We compute the band gaps of 7 crystals of four elements with GLLB-SC, using GPAW, and collect the results in the table below. All calculations use structures that we first relax with r2SCAN. The mean atomic mass column reflects the composition only and is not a result of the calculations.

<table>
<tr><th>crystal</th><th>structure</th><th>band gap (eV)</th><th>mean atomic mass (u)</th></tr>
<tr><td>Zn2GaIn3O8</td><td>R-3m</td><td>3.253</td><td>48.1</td></tr>
<tr><td>Cd4TeSe2S</td><td>Pmm2</td><td>1.064</td><td>95.9</td></tr>
<tr><td>Al2GaBAs4</td><td>Cm</td><td>0.635</td><td>54.3</td></tr>
<tr><td>Li2CdGeS4</td><td>Pmn2_1</td><td>4.098</td><td>40.9</td></tr>
<tr><td>Y4Ti3SnO14</td><td>R-3m</td><td>5.372</td><td>38.3</td></tr>
<tr><td>Ga8Sb2As3P3</td><td>Pm</td><td>0.462</td><td>69.9</td></tr>
<tr><td>Zn6P3I2Br</td><td>P31m</td><td>1.371</td><td>68.2</td></tr>
</table>

A larger band gap mostly goes with a lower mean atomic mass in this set. The trend does not hold for Cd4TeSe2S and Al2GaBAs4. Although the band gap of Cd4TeSe2S is larger (1.064 eV against 0.635 eV), its mean atomic mass is higher (95.9 u against 54.3 u). Y4Ti3SnO14 has the largest band gap in the table (5.372 eV), and Ga8Sb2As3P3 has the smallest band gap (0.462 eV).